We calculated the surface energy and mean nearest-neighbour distance of 14 films with (001) faces with PET-OMAD-S, using UPET, and collect the results in the table below.

```json
[
  {"crystal": "LaNbO4(001)", "crystal structure": "I4_1/a", "film": "8.8 Å", "surface energy (J/m²)": 0.375, "mean nearest-neighbour distance (Å)": 1.95},
  {"crystal": "MgS(001)", "crystal structure": "rock salt", "film": "10.4 Å", "surface energy (J/m²)": 0.444, "mean nearest-neighbour distance (Å)": 2.55},
  {"crystal": "YSb(001)", "crystal structure": "rock salt", "film": "9.3 Å", "surface energy (J/m²)": 0.629, "mean nearest-neighbour distance (Å)": 3.01},
  {"crystal": "Ga(001)", "crystal structure": "Cmce", "film": "13.4 Å", "surface energy (J/m²)": 0.671, "mean nearest-neighbour distance (Å)": 2.47},
  {"crystal": "Al2Ga(001)", "crystal structure": "Immm", "film": "13.0 Å", "surface energy (J/m²)": 1.034, "mean nearest-neighbour distance (Å)": 2.80},
  {"crystal": "CuP2(001)", "crystal structure": "P2_1/c", "film": "13.7 Å", "surface energy (J/m²)": 1.335, "mean nearest-neighbour distance (Å)": 2.20},
  {"crystal": "NbC(001)", "crystal structure": "rock salt", "film": "11.2 Å", "surface energy (J/m²)": 1.450, "mean nearest-neighbour distance (Å)": 2.15},
  {"crystal": "Ta2NbC3(001)", "crystal structure": "I4/mmm", "film": "20.2 Å", "surface energy (J/m²)": 1.548, "mean nearest-neighbour distance (Å)": 2.18},
  {"crystal": "SiGeO4(001)", "crystal structure": "P2_1", "film": "14.1 Å", "surface energy (J/m²)": 1.552, "mean nearest-neighbour distance (Å)": 1.65},
  {"crystal": "TiAl2(001)", "crystal structure": "I4_1/amd", "film": "18.2 Å", "surface energy (J/m²)": 1.690, "mean nearest-neighbour distance (Å)": 2.71},
  {"crystal": "NiSi(001)", "crystal structure": "Pmmn", "film": "14.0 Å", "surface energy (J/m²)": 1.928, "mean nearest-neighbour distance (Å)": 2.34},
  {"crystal": "HfTiSi4(001)", "crystal structure": "P2/c", "film": "6.3 Å", "surface energy (J/m²)": 2.283, "mean nearest-neighbour distance (Å)": 2.43},
  {"crystal": "ZrPtSi(001)", "crystal structure": "Pnma", "film": "15.2 Å", "surface energy (J/m²)": 2.366, "mean nearest-neighbour distance (Å)": 2.55},
  {"crystal": "WMo2(001)", "crystal structure": "Cmcm", "film": "11.1 Å", "surface energy (J/m²)": 3.168, "mean nearest-neighbour distance (Å)": 2.66}
]
```

The surface energy ranges from 0.375 J/m² for LaNbO4(001) to 3.168 J/m² for WMo2(001). The mean nearest-neighbour distance and the surface energy vary largely independently of one another in the present data. The mean nearest-neighbour distance of Ga(001) (2.47 Å) is close to that of HfTiSi4(001) (2.43 Å), while the surface energy of Ga(001) (0.671 J/m²) departs clearly from that of HfTiSi4(001) (2.283 J/m²). Averaged over the 4 crystals that contain silicon, the surface energy is 2.032 J/m², against 1.234 J/m² for the others.